For 9 crystals of three elements, the mean nearest-neighbour distance, formation energy and density were calculated in VASP at the PBEsol level and are listed below. Unlike the other columns, the mean atomic mass is taken from the formula rather than calculated.

| crystal | mean nearest-neighbour distance (Å) | mean atomic mass (u) | formation energy (eV/atom) | density (g/cm³) |
|---|---|---|---|---|
| AlIn3As4 (R3m) | 2.5646 | 84 | -0.2365 | 5.19 |
| PdRuMo2 (P4/mmm) | 2.5891 | 100 | 0.2355 | 11.06 |
| Mg2SiPb (P6_3/mmc) | 2.9441 | 71 | 0.3353 | 4.84 |
| CoNiSn8 (C222) | 2.6665 | 107 | -0.1413 | 8.09 |
| TaNb3N4 (Pmmm) | 2.1757 | 64 | -1.1824 | 10.20 |
| Sc5Al2P7 (C2/m) | 2.5496 | 35 | -1.1351 | 3.33 |
| MgAl2O4 (Imma) | 1.8466 | 20 | -3.0475 | 3.61 |
| Ni7PtSi4 (Pmm2) | 2.3196 | 60 | -0.5654 | 8.84 |
| ZrTi3Si4 (Pmmm) | 2.6261 | 43 | -0.5996 | 4.81 |

- Where formation energy is higher, mean nearest-neighbour distance is usually larger too.
- One exception: AlIn3As4 has the higher formation energy (-0.2365 eV/atom against -0.5996 eV/atom for ZrTi3Si4), yet its mean nearest-neighbour distance (2.5646 Å) is smaller than that of ZrTi3Si4 (2.6261 Å).
- At the top of the mean nearest-neighbour distance range sits Mg2SiPb with 2.9441 Å. At the bottom is MgAl2O4 with 1.8466 Å.